This section reports calculated values of the elastic constant C11, minimum optical phonon frequency and volume per atom for 11 crystals of space group P3m1. All calculations were carried out in MACE at the MACE-MPA-0 level.

| crystal | C11 (GPa) | min. optical phonon at Γ (cm⁻¹) | volume per atom (Å³) |
|---|---|---|---|
| HfNb2V3N6 | 379.99 | 24.84 | 10.0 |
| Ge5C7 | 193.73 | 35.04 | 11.6 |
| TiNb2GeC4 | 241.35 | 71.80 | 13.1 |
| Co3Ni4Sn4 | 217.19 | 43.02 | 14.6 |
| GaB2As2P | 167.28 | 84.40 | 15.9 |
| TiMnBiAs | 113.82 | 105.23 | 20.1 |
| BeCdSeS | 72.28 | 90.27 | 21.5 |
| CuAuSnBi | 88.85 | 64.67 | 22.8 |
| AlGa4InAs6 | 101.86 | 31.52 | 24.6 |
| Mg3HgSe2S2 | 75.74 | 29.16 | 26.2 |
| Cd3HgTe2S2 | 56.76 | 22.91 | 31.6 |

The elastic constant C11 and the volume per atom show a broad tendency to run in opposite directions. Crystals with a higher elastic constant C11 mostly have a smaller volume per atom. A counterexample is provided by AlGa4InAs6 and BeCdSeS. The former has the higher elastic constant C11, 101.86 GPa as opposed to 72.28 GPa, but the larger volume per atom, 24.6 Å³ as opposed to 21.5 Å³. The crystals HfNb2V3N6 and Cd3HgTe2S2 mark the two ends of the range in elastic constant C11, with 379.99 GPa and 56.76 GPa, respectively.